For 10 films with (11-20) faces, the minimum direct gap and electron affinity were calculated with r2SCAN+D3(BJ) using VASP, and the results are collected in the table below. The crystal structures were relaxed beforehand with PBE.

```
crystal           crystal structure    film  minimum direct gap (eV)  electron affinity (eV)
Li4BrCl3(11-20)                R-3m   9.3 Å                    5.337                     1.3
Mg2SeS(11-20)                  P3m1  12.5 Å                    3.620                     3.0
Li3As(11-20)                 P6/mmm   6.8 Å                    1.250                     3.1
Al2Ga3P5(11-20)                 R3m   3.9 Å                    2.500                     3.7
In2AsP(11-20)                   R3m   8.6 Å                    1.302                     4.0
MgCd4Se5(11-20)                 R3m   8.7 Å                    1.951                     4.2
AlGa4Sb5(11-20)                 R3m   6.6 Å                    0.633                     4.6
AlInSbP(11-20)                 P3m1   6.4 Å                    0.881                     4.6
AlIn2AsP2(11-20)               P3m1   6.2 Å                    1.090                     4.6
Al4SbAsP2(11-20)                R3m   6.1 Å                    0.291                     5.0
```

There is a broad tendency for a larger electron affinity to go with a smaller minimum direct gap. Compare MgCd4Se5(11-20) with Li3As(11-20): the former has the larger electron affinity, at 4.2 eV against 3.1 eV, but its minimum direct gap of 1.951 eV is larger than the 1.250 eV of Li3As(11-20). At 5.337 eV, the minimum direct gap of Li4BrCl3(11-20) is the largest in the set. At the other end, Al4SbAsP2(11-20) has a minimum direct gap of 0.291 eV.